Density and elastic constant C44 across crystals of space group P3m1

Here are 11 crystals of space group P3m1 with their density and elastic constant C44. The values come from MACE-MPA-0+D3(BJ) calculations run in MACE.

| crystal | density (g/cm³) | C44 (GPa) |
|---|---|---|
| Li4I3Cl | 3.28 | 5 |
| GaIn3Se2S2 | 4.86 | 12 |
| Mg2AsCl | 2.90 | 9 |
| Zn5HgS6 | 4.87 | 21 |
| Sn5Se2S8 | 4.86 | 11 |
| ZrPtS4 | 5.57 | 7 |
| Mg3Zn2CdO6 | 4.51 | 29 |
| Hf2TiSe3S3 | 6.25 | 9 |
| GaAlAs2 | 4.46 | 26 |
| In2SeS | 4.92 | 10 |
| Sn5SeS9 | 4.71 | 12 |

Of all the crystals listed, Mg3Zn2CdO6 has the highest elastic constant C44 and Li4I3Cl the lowest elastic constant C44: 29 GPa and 5 GPa, respectively. As far as this table goes, the density doesn't follow the elastic constant C44 in any consistent way.

Whether each of these crystals can actually be made isn't something these calculations reveal, and some of them exist only on paper.